PBE+D3(BJ) calculations in VASP 6.6.1 give the Young's modulus, density and bulk modulus of the 12 crystals of space group R3m that contain sulfur listed here.

\begin{tabular}{lrrr}
\hline
crystal & Young's modulus (GPa) & density (g/cm³) & bulk modulus (GPa) \\
\hline
CdSnS2 & 26.1 & 4.6 & 25.79 \\
HfTeS & 32.4 & 7.3 & 32.96 \\
BiSbS3 & 61.2 & 5.8 & 38.13 \\
Bi2TeSeS & 60.3 & 7.5 & 39.02 \\
ScBiTe2S & 69.8 & 6.5 & 44.87 \\
CeZrS2O2 & 56.1 & 5.0 & 50.73 \\
Mo2TeSe2S & 98.1 & 7.0 & 55.81 \\
NbS2 & 79.9 & 4.7 & 56.51 \\
TaS2 & 88.4 & 7.4 & 57.89 \\
MoTeS & 99.0 & 7.0 & 59.67 \\
WTeS & 103.7 & 9.3 & 60.63 \\
WS2 & 117.5 & 7.9 & 65.83 \\
\hline
\end{tabular}

The bulk modulus is highest for WS2 and lowest for CdSnS2, at 65.83 GPa and 25.79 GPa. Crystals with a higher bulk modulus mostly have a higher Young's modulus as well. Compare CeZrS2O2 with BiSbS3: bulk modulus 50.73 GPa against 38.13 GPa, Young's modulus 56.1 GPa against 61.2 GPa. The bulk modulus of CeZrS2O2 is higher, and still its Young's modulus is lower. Averaged over the 3 crystals that contain bismuth, the bulk modulus is 40.67 GPa, against 51.76 GPa for the others.